We compute the formation energy, density and mean nearest-neighbour distance of 8 crystals of space group R3m with PBEsol, using the unnamed code, and collect the results in the table below.

```
crystal     formation energy (eV/atom)  density (g/cm³)  mean nearest-neighbour distance (Å)
Ag4Bi4Se7S                      −0.255            8.195                               2.8096
Li4InAg2Bi                      −0.345            6.558                               2.8070
Co3Cu3Sn2                        0.102            9.622                               2.5310
ZnInAsSe                        −0.385            5.450                               2.4857
Al2BiP                          −0.112            4.755                               2.4689
VCoNiSi3                        −0.516            5.433                               2.3133
CuGeAsS                         −0.218            5.119                               2.2830
TiVC                            −0.581            5.237                               2.0293
```

The density and the mean nearest-neighbour distance follow a common trend: where the density is higher, the mean nearest-neighbour distance is usually larger too. The trend does not hold for TiVC and Al2BiP. Although the density of TiVC is higher (5.237 g/cm³ against 4.755 g/cm³), its mean nearest-neighbour distance is smaller (2.0293 Å against 2.4689 Å). Co3Cu3Sn2 has the highest density in the table (9.622 g/cm³), and Al2BiP has the lowest density (4.755 g/cm³).

These calculations do not show whether all of these crystals can be made, and some of them exist only on paper.